**Point defects in crystals that contain chromium, calculated distance to the site's neighbours and change in volume per atom**

The table lists the distance to the site's neighbours and change in volume per atom of 18 point defects in crystals that contain chromium, calculated with SevenNet-l3i5 in SevenNet.

\begin{tabular}{lrrrr}
\hline
crystal & crystal structure & defect & mean distance to neighbours (Å) & change in volume (\%) \\
\hline
NaCrSe2 & R-3m & 25\% Pt & 2.57 & 1.146 \\
Cr3Rh & Pm-3n & Fe-doped, cell of 32 atoms & 2.71 & 0.114 \\
CrSi2 & I4/mmm & Re-doped, cell of 27 atoms & 2.55 & 1.546 \\
Cr4FeCuS8 & F-43m & 6.25\% P & 2.36 & -0.770 \\
Cr & bcc & 3.12\% Ti & 2.53 & 0.944 \\
TiCrN2 & P4/mmm & 25\% Mo & 2.15 & 1.794 \\
Cr5Te8 & P-3m1 & 20\% V & 2.81 & -1.019 \\
CrNiAs & P-62m & Zn-doped, cell of 27 atoms & 2.46 & -0.916 \\
CrMoB4 & R-3m & 4.17\% P & 1.85 & 1.590 \\
Cr2CdS4 & spinel & 6.25\% P & 2.40 & 0.135 \\
CrAlMo & I4mm & 11.1\% Si & 2.80 & -0.769 \\
CrMo3N4 & P-3m1 & Al-doped, cell of 32 atoms & 2.08 & -0.136 \\
Cr2CdSe4 & spinel & 25\% Ti & 2.61 & 1.768 \\
CrCuS2 & R3m & Ni-doped, cell of 28 atoms & 2.25 & -0.815 \\
Cr2WMoN4 & P3m1 & Ti-doped, cell of 32 atoms & 2.21 & -0.321 \\
LaCrGe3 & P6\_3/mmc & 16.7\% Sr & 3.23 & 0.276 \\
Cr4InCuSe8 & F-43m & As-doped, cell of 28 atoms & 2.49 & -0.004 \\
TiCr2 & cubic Laves & Nb-doped, cell of 24 atoms & 2.89 & 0.753 \\
\hline
\end{tabular}

The largest change in volume per atom in the table belongs to TiCrN2 with 25% Mo (1.794 %), the smallest to Cr5Te8 with 20% V (−1.019 %). Here change in volume per atom and distance to the site's neighbours vary without a clear connection. For the 3 crystals that contain copper, the mean change in volume per atom is −0.530 %, against 0.460 % for the others.